# Calculated density and volume per atom, crystals with the fluorite structure

The table below lists the density and volume per atom of 8 crystals with the fluorite structure, all calculated with HSE06 in the unnamed code.

```
crystal	density (g/cm³)	volume per atom (Å³)
NbO2	6.9	10.1
CoSi2	5.1	12.4
NiSi2	4.9	13.0
NiGe2	7.4	15.3
PtSi2	8.8	15.8
PdSi2	5.7	15.9
PbF2	7.7	17.6
PtPb2	13.2	25.5
```

The table showed a tendency for the density to be higher in crystals whose volume per atom was larger. One case ran the other way: NiSi2, with the larger volume per atom (13.0 Å³ against 10.1 Å³ for NbO2), had a density of 4.9 g/cm³, lower than the 6.9 g/cm³ of NbO2. For the densities, the mean atomic mass in u was divided by the volume per atom in Å³. Multiplying by 1.6605 converted the result to g/cm³. Series: NiSi2 13.0 Å³, PdSi2 15.9 Å³, PtSi2 15.8 Å³. Down the group, the volume per atom neither rose nor fell all the way.